Table of change in volume per atom and distance to the site's neighbours for point defects in crystals that contain aluminium

We calculate the change in volume per atom and distance to the site's neighbours of 18 point defects in crystals that contain aluminium with HSE06, using VASP, and collect the results in the table below.

```
crystal     crystal structure                      defect  change in volume (%)  mean distance to neighbours (Å)
Sr2TaAlO6               Fm-3m                     16.7% S                  29.5                             2.54
MgAl2O4                  Cmcm                     6.25% S                   7.7                             2.22
AlAgO2               P6_3/mmc  Pb-doped, cell of 32 atoms                   6.8                             2.15
Al4CO4                 Cmc2_1                     12.5% S                   5.3                             2.19
LaAl3Pd2               P6/mmm                    16.7% In                   3.1                             2.79
Al6C3N2                  R-3m   P-doped, cell of 44 atoms                   2.6                             2.19
Al2O3                    R-3c   P-doped, cell of 40 atoms                   2.2                             2.08
AlNi                CsCl type                      25% Cr                   1.9                             2.50
Ti4AlN3              P6_3/mmc                     16.7% C                   0.8                             2.12
AlCuO2               P6_3/mmc  Pt-doped, cell of 32 atoms                   0.5                             1.99
AlF3                     R-3c   O-doped, cell of 32 atoms                   0.2                             1.85
AlAs              zinc blende  Cl-doped, cell of 54 atoms                   0.2                             2.65
AlP               zinc blende  Cl-doped, cell of 54 atoms                   0.2                             2.63
AlCdAsSe                  R3m  Ga-doped, cell of 28 atoms                   0.1                             2.49
AlInAs2                  P3m1  Si-doped, cell of 36 atoms                   0.1                             2.47
Mg2AlAgS4               I-42m  Fe-doped, cell of 64 atoms                  -0.3                             2.39
AlAgS2                  I-42d   O-doped, cell of 32 atoms                  -1.2                             2.50
Mg2AlAgTe4              I-42m  As-doped, cell of 40 atoms                  -1.6                             2.56
```

At the top of the range for distance to the site's neighbours stands LaAl3Pd2 with 16.7% In with 2.79 Å. At the bottom stands O-doped AlF3 with 1.85 Å. Across the table, distance to the site's neighbours and change in volume per atom vary without a clear pattern between them. On average, the distance to the site's neighbours comes to 2.19 Å for the 6 crystals that contain oxygen and to 2.43 Å for the rest. Sr2TaAlO6 with 16.7% S and As-doped Mg2AlAgTe4 have nearly the same distance to the site's neighbours (2.54 Å and 2.56 Å), but clearly different changes in volume per atom (29.5 % and -1.6 %).